## Density of states near the Fermi level, formation energy and volume per atom for a set of crystals of space group I4/mmm

In VASP 6.6.1, we ran PBEsol calculations on 10 crystals of space group I4/mmm. The table holds the resulting density of states near the Fermi level, formation energy and volume per atom.

| crystal | DOS within 0.2 eV of the Fermi level (states/eV per atom) | formation energy (eV/atom) | volume per atom (Å³) |
|---|---|---|---|
| Pt3Re | 0.7 | −0.0622 | 14.7 |
| SrPd2P2 | 0.4 | −0.8939 | 17.2 |
| ErPt2Si2 | 1.5 | −1.0504 | 16.8 |
| Au2Sn | 0.3 | −0.1188 | 19.4 |
| SiGe2 | 0.4 | 0.3477 | 17.4 |
| Ta8Cr | 1.2 | 0.0348 | 17.0 |
| Mn4Al3 | 0.7 | −0.2390 | 11.7 |
| CsV2P2 | 0.9 | −0.5335 | 22.2 |
| InBi3N4 | 0.1 | 0.5567 | 15.6 |
| Ti3CN2 | 0.3 | −1.6355 | 9.5 |

With 1.5 states/eV per atom, the density of states near the Fermi level of ErPt2Si2 is the highest in this table. The density of states near the Fermi level of InBi3N4, 0.1 states/eV per atom, is the lowest. The formation energy and the density of states near the Fermi level vary here without any evident relation to each other.